**Calculated band gap and electron affinity of films that contain niobium**

The table lists the band gap and electron affinity of 11 films that contain niobium. All values were calculated with PBE in VASP. The geometries used here come from an earlier relaxation with PBEsol.

| crystal | crystal structure | film | band gap (eV) | electron affinity (eV) |
|---|---|---|---|---|
| NbGaO4(010) | Cmmm | 13.4 Å | 1.92 | 5.260 |
| LiNbO2(11-20) | P6_3/mmc | 7.2 Å | 0.35 | 2.652 |
| YNbO4(010) | C2/c | 16.4 Å | 3.27 | 3.785 |
| Li2NbBiO6(11-20) | R-3 | 7.8 Å | 1.08 | 5.902 |
| ScNbO4(001) | P2/c | 5.1 Å | 2.86 | 3.992 |
| Li2TaNbO6(11-20) | R-3 | 10.3 Å | 3.18 | 3.815 |
| LaNbO4(001) | I4_1/a | 11.5 Å | 3.91 | 2.940 |
| TaNbO5(010) | Cm | 5.8 Å | 2.42 | 3.727 |
| ScNbC2(10-10) | R-3m | 3.7 Å | 0.15 | 3.363 |
| NaNbO3(11-20) | R3c | 5.5 Å | 3.33 | 2.408 |
| LiNbO3(11-20) | R3c | 10.3 Å | 3.10 | 3.822 |

No clear link between band gap and electron affinity appears here. Li2NbBiO6(11-20) has the largest electron affinity in the table, at 5.902 eV. NaNbO3(11-20) has the smallest, at 2.408 eV.